Results for crystals that contain oxygen: maximum atomic spin moment and formation energy

The following table holds calculated maximum atomic spin moment and formation energy for 20 crystals that contain oxygen. The calculations used PBE+U and were run in VASP. The column of mean atomic mass follows from the chemical formula and was not calculated.

```
crystal      structure  max. spin moment of an atom (μB)  formation energy (eV/atom)  mean atomic mass (u)
La3CrO6         Cmc2_1                              2.85                      -3.422                  56.5
V4Al6O15            P1                              1.88                      -2.907                  24.2
Ti3FeAgO8           Cm                              4.26                      -2.770                  33.5
TiCoO3             R-3                              2.71                      -2.635                  31.0
LiYMnO4           Pnma                              2.94                      -2.589                  30.7
V2WO6         P4_2/mnm                              1.90                      -2.437                  42.4
Na2MnB2O6          R-3                              3.20                      -2.386                  19.9
Na4V7NiO16          Pm                              1.88                      -2.342                  27.3
Mg4Fe2O7          Cmce                              4.18                      -2.333                  24.7
MgMnZnO4          Imma                              3.16                      -2.229                  29.8
RbCrW2O8         P-3m1                              2.87                      -2.222                  52.8
Mn2W2O7           C2/m                              4.61                      -2.073                  53.6
Cr3Sn4PbO12       Im-3                              3.74                      -1.978                  51.5
LaMn4Co3O12       Im-3                              3.76                      -1.959                  36.4
Zn2CoWO6            R3                              2.73                      -1.828                  47.0
Li3FeCo2O6        C2/m                              4.27                      -1.827                  24.2
Cr2CoO5           P2_1                              2.95                      -1.735                  30.4
CrCd2O4           Pbam                              2.14                      -1.605                  48.7
CoCu4O3           Ima2                              2.54                      -0.610                  45.1
CoCu6O4       P4_2/nmc                              2.65                      -0.598                  45.8
```

With -0.598 eV/atom, CoCu6O4 has the highest formation energy of all, while the formation energy of La3CrO6, -3.422 eV/atom, is the lowest in the table. Knowing the formation energy of a crystal here says little about its mean atomic mass. The 7 crystals that contain cobalt have a mean formation energy of -1.599 eV/atom, the others one of -2.407 eV/atom. Similar formation energies, -1.828 eV/atom and -1.827 eV/atom, go with clearly different mean atomic masses in Zn2CoWO6 and Li3FeCo2O6: 47.0 u and 24.2 u.